**Crystals of space group P-3m1: Debye temperature and product of resistivity and mean free path**

For 10 crystals of space group P-3m1 I ran PBEsol calculations in VASP to get the Debye temperature and product of resistivity and mean free path. The values are in the table.

| crystal | elastic Debye temperature (K) | resistivity × mean free path (×10⁻¹⁶ Ω m²) |
|---|---|---|
| AgAuSn2 | 175.40 | 10.892 |
| HfTi2CN2 | 714.87 | 9.350 |
| TaMoC2 | 629.31 | 8.912 |
| In3Rh2 | 279.15 | 10.037 |
| CuAuGe2 | 224.03 | 8.968 |
| CuAuSn2 | 217.48 | 9.731 |
| Y3Mg2Sn | 277.20 | 25.960 |
| Al3CoIr2 | 432.13 | 19.063 |
| ZrAl2Ru3 | 456.52 | 11.377 |
| Al3Fe2Ni | 663.78 | 12.741 |

I get the smallest product of resistivity and mean free path for TaMoC2 (8.912 ×10⁻¹⁶ Ω m²) and the largest product of resistivity and mean free path for Y3Mg2Sn (25.960 ×10⁻¹⁶ Ω m²). Sorting by the product of resistivity and mean free path does not bring the Debye temperature into any recognisable order. Similar product of resistivity and mean free path, different Debye temperature: TaMoC2 has 8.912 ×10⁻¹⁶ Ω m² and 629.31 K, CuAuGe2 has 8.968 ×10⁻¹⁶ Ω m² and 224.03 K.